## Table of volume per atom and minimum direct gap for crystals of three elements

Calculations with r2SCAN in VASP yield the volume per atom and minimum direct gap for 9 crystals of three elements. These values make up the table.

```
crystal          volume per atom (Å³)  minimum direct gap (eV)
CsKCl2 (R-3m)                    36.6                    5.539
TiSnO4 (Cc)                      23.9                    4.529
SnSiO4 (P312)                    19.3                    2.664
HfZnN2 (P3m1)                    12.0                    3.028
NbVO5 (Cc)                       11.2                    2.479
Al5InN6 (P31m)                   11.1                    3.643
CdSiO3 (C2/m)                    10.7                    2.344
SiSn3O8 (R-3)                    10.1                    2.120
Al3In2N5 (R-3m)                  10.0                    2.922
```

Of all crystals in the table, CsKCl2 has the largest volume per atom, at 36.6 Å³. The smallest volume per atom belongs to Al3In2N5, at 10.0 Å³. Where the minimum direct gap is larger, the volume per atom is usually larger too.

Compare Al5InN6 with SnSiO4. The minimum direct gap is 3.643 eV for Al5InN6 and 2.664 eV for SnSiO4. The volume per atom, however, is 11.1 Å³ for Al5InN6 and 19.3 Å³ for SnSiO4, so it is smaller for Al5InN6. The tendency also fails for Al3In2N5 and NbVO5. The minimum direct gap is larger for Al3In2N5 (2.922 eV) than for NbVO5 (2.479 eV). The volume per atom, by contrast, is smaller for Al3In2N5 (10.0 Å³) than for NbVO5 (11.2 Å³).